The table below lists the maximum zone-centre phonon frequency without LO shift and volume per atom of 19 crystals that contain aluminium, calculated with MACE-MPA-0 in MACE 0.3.16.

```
crystal                    max. phonon at Γ, no LO shift (cm⁻¹)  volume per atom (Å³)
TiAl4Co2Mo (Pmm2)                                           360                14.114
Ti4AlInN2 (P-6m2)                                           513                13.883
Al2SiSnO6 (R3)                                              758                10.209
Al10CoMo (R-3)                                              331                14.749
AlCdCuO3 (P3m1)                                             566                10.928
NbAl5AgW2 (Fmm2)                                            347                15.858
YAl6GaN8 (C2/m)                                             805                 9.582
YSc2AlN4 (P4mm)                                             658                12.019
AlGaInP3 (Imm2)                                             411                22.654
AlInO3 (cubic perovskite)                                   682                10.415
YAlP2 (P3m1)                                                365                25.388
LaLu2AlO6 (Pmn2_1)                                          641                13.326
CaAlGe (P-6m2)                                              344                22.925
Al2MoB2 (Imm2)                                              743                12.293
TiAl2Ag (P4/mmm)                                            304                15.918
TiAlAg (I4mm)                                               297                16.435
AlGaBiSb (R3m)                                              268                31.512
CaAlCd (P-62m)                                              222                24.215
ScAlO3 (I4/mcm)                                             888                 9.571
```

The volume per atom and the maximum zone-centre phonon frequency without LO shift broadly move in opposite directions. A crystal with a larger volume per atom will usually have a lower maximum zone-centre phonon frequency without LO shift, though not always. YAlP2 and TiAl2Ag go against this tendency. The volume per atom is larger for YAlP2 (25.388 Å³) than for TiAl2Ag (15.918 Å³), whereas the maximum zone-centre phonon frequency without LO shift of YAlP2, 365 cm⁻¹, is higher than that of TiAl2Ag, 304 cm⁻¹. The 5 crystals that contain oxygen have a mean maximum zone-centre phonon frequency without LO shift of 707 cm⁻¹, compared with 426 cm⁻¹ for the others. The highest maximum zone-centre phonon frequency without LO shift here is that of ScAlO3, 888 cm⁻¹, and the lowest is found for CaAlCd, 222 cm⁻¹.